Listed here are 18 sheets that contain tin together with their ionisation energy and mean nearest-neighbour distance, which were computed with r2SCAN+D3(BJ) using the unnamed code.

<table>
<tr><th>crystal</th><th>form</th><th>ionisation energy (eV)</th><th>mean nearest-neighbour distance (Å)</th></tr>
<tr><td>FeSn2C6N6</td><td>2 layers</td><td>5.585</td><td>1.3487</td></tr>
<tr><td>SnF4</td><td>single layer</td><td>11.210</td><td>1.9416</td></tr>
<tr><td>ZnSn2O3</td><td>2 layers</td><td>5.065</td><td>2.0581</td></tr>
<tr><td>MgSn2O3</td><td>2 layers</td><td>4.267</td><td>2.0896</td></tr>
<tr><td>Zr2TiSnN4Cl4</td><td>2 layers</td><td>6.832</td><td>2.1988</td></tr>
<tr><td>BaSnF4</td><td>2 layers</td><td>5.931</td><td>2.3173</td></tr>
<tr><td>VSnS4</td><td>2 layers</td><td>6.387</td><td>2.4083</td></tr>
<tr><td>Pt2Sn3S10</td><td>2 layers</td><td>6.573</td><td>2.4657</td></tr>
<tr><td>Nb2Sn3S10</td><td>single layer</td><td>5.842</td><td>2.4689</td></tr>
<tr><td>TiSn3SeS7</td><td>single layer</td><td>6.774</td><td>2.4991</td></tr>
<tr><td>ZrHfSn2S8</td><td>2 layers</td><td>6.922</td><td>2.5404</td></tr>
<tr><td>ZrSnS4</td><td>3 layers</td><td>6.894</td><td>2.5542</td></tr>
<tr><td>HfSn3S8</td><td>single layer</td><td>7.135</td><td>2.5647</td></tr>
<tr><td>Hf3SnSe2S6</td><td>single layer</td><td>6.567</td><td>2.5682</td></tr>
<tr><td>HfSnSeS3</td><td>single layer</td><td>6.545</td><td>2.5714</td></tr>
<tr><td>Sn2SeS3</td><td>3 layers</td><td>6.766</td><td>2.5959</td></tr>
<tr><td>Sn3Se4S2</td><td>2 layers</td><td>6.513</td><td>2.6332</td></tr>
<tr><td>Sn3TeSe8</td><td>2 layers</td><td>5.735</td><td>2.7235</td></tr>
</table>

At one end of the range stands Sn3TeSe8, whose mean nearest-neighbour distance of 2.7235 Å is the largest in the table, and at the other end FeSn2C6N6, with 1.3487 Å. Across these entries, the ionisation energy does not follow the mean nearest-neighbour distance in any recognizable way.